Films with (10-11) faces that contain oxygen compared by mean nearest-neighbour distance and surface energy

Take 10 films with (10-11) faces that contain oxygen. Their mean nearest-neighbour distance and surface energy, as listed below, were obtained from MACE-MPA-0 calculations in MACE.

```
crystal         crystal structure    film  mean nearest-neighbour distance (Å)  surface energy (J/m²)
Ti3O2(10-11)                 R-3c   6.3 Å                                 2.00                  1.728
LiNbO3(10-11)                 R-3   4.3 Å                                 1.89                  0.745
NaNbO3(10-11)                 R-3  13.3 Å                                 1.99                  0.606
AlGaO3(10-11)                 R-3  16.3 Å                                 1.86                  1.625
TiO2(10-11)                P3_121   7.8 Å                                 1.82                  0.313
Al2O3(10-11)                 R-3c   7.9 Å                                 1.79                  1.924
TiZnO3(10-11)                 R-3   8.4 Å                                 1.88                  0.934
SrSb2O6(10-11)              P-31m  10.5 Å                                 2.04                  0.887
ZrO(10-11)                  P-62m   5.2 Å                                 2.12                  0.985
La2O3(10-11)                P-3m1  11.8 Å                                 2.30                  1.068
```

Does the surface energy follow the mean nearest-neighbour distance? In this table, not in any clear way. Compare Ti3O2(10-11) and NaNbO3(10-11). Their mean nearest-neighbour distance is nearly the same, 2.00 Å and 1.99 Å. Their surface energy is clearly different, 1.728 J/m² and 0.606 J/m².